I used VASP with r2SCAN to calculate the minimum direct gap, electron affinity and ionisation energy for 10 sheets that contain tungsten. The table gives the values I obtained. Before these calculations, I had relaxed the crystal structures with PBE+D3(BJ).

| crystal | form | minimum direct gap (eV) | electron affinity (eV) | ionisation energy (eV) |
|---|---|---|---|---|
| WMoTeSe3 | 2 layers | 1.316 | 3.639 | 4.6 |
| WMoSe2S2 | single layer | 1.798 | 3.858 | 5.7 |
| WO2 | 4 layers | 1.714 | 5.277 | 6.5 |
| WMoSe4 | 2 layers | 1.453 | 3.911 | 5.2 |
| WSe2 | 2 layers | 1.742 | 3.709 | 5.1 |
| WMoO4 | single layer | 1.896 | 5.633 | 6.9 |
| WSeS | 4 layers | 1.859 | 3.641 | 4.6 |
| WS2 | turned 180°, S over W | 2.007 | 3.955 | 5.4 |
| WMo3S8 | single layer | 1.910 | 4.143 | 6.1 |
| W5Se4S6 | single layer | 1.940 | 3.645 | 5.6 |

The electron affinity ranges from 3.639 eV for WMoTeSe3 to 5.633 eV for WMoO4. Crystals with a higher ionisation energy mostly have a larger electron affinity as well, though this is a tendency and not a strict rule. For WMoSe2S2 and WS2, the relation is reversed. The ionisation energy of WMoSe2S2 is higher (5.7 eV against 5.4 eV), but its electron affinity is smaller (3.858 eV against 3.955 eV). I split the table into the 6 crystals that contain selenium and the rest. The first group has a mean electron affinity of 3.734 eV, the second one of 4.752 eV.